## Films that contain oxygen: mean nearest-neighbour distance and electron affinity

For 19 films that contain oxygen, the mean nearest-neighbour distance and electron affinity were obtained from PBE calculations carried out with CP2K 2026.2, and the results are collected in the following table.

```
crystal         crystal structure                     film  mean nearest-neighbour distance (Å)  electron affinity (eV)
In2O3(0001)                  R-3c                    7.3 Å                                 2.10                     5.3
LaTi2TaO8(100)              I-4m2                    3.5 Å                                 1.85                     4.0
Zr3S2O4(100)                    –    8 Å, S at the surface                                 2.12                     5.2
TiO2(010)                    Pbcn                    8.4 Å                                 1.85                     4.6
TiGeO4(010)                  Cmmm                   12.9 Å                                 1.89                     6.6
LaAgO2(11-20)                R-3m                    3.8 Å                                 2.09                     2.1
ScTaO4(001)                  P2/c                   10.3 Å                                 1.93                     3.4
AlGaO3(100)                     –  12 Å, Al at the surface                                 1.86                     3.9
Zr3Hf2O10(100)                  –   9 Å, Hf at the surface                                 2.05                     2.1
CeO2(111)                fluorite                    9.3 Å                                 2.35                     4.5
CaTa2O6(100)             P4_2/mnm                    7.4 Å                                 1.94                     4.3
La2O3(0001)                 P-3m1                   18.1 Å                                 2.45                     1.6
TaNO(010)                  P2_1/c                    7.6 Å                                 1.96                     2.5
HfO2(001)                       –    8 Å, O at the surface                                 1.98                     3.0
ScAlO3(001)                  Pnma                    7.5 Å                                 1.92                     2.9
TaBiO4(110)              I4_1/amd                    5.3 Å                                 1.92                     4.5
ZnO(001)                rock salt                    8.5 Å                                 2.16                     4.6
LaCuO2(11-20)                R-3m                    3.9 Å                                 1.92                     1.9
ScGaO3(100)                  C2/m                    6.3 Å                                 1.91                     3.2
```

At the upper end of the range of electron affinities stands TiGeO4(010) with 6.6 eV, and at the lower end La2O3(0001) with 1.6 eV. Knowing the electron affinity of a crystal in the table gives little indication of its mean nearest-neighbour distance.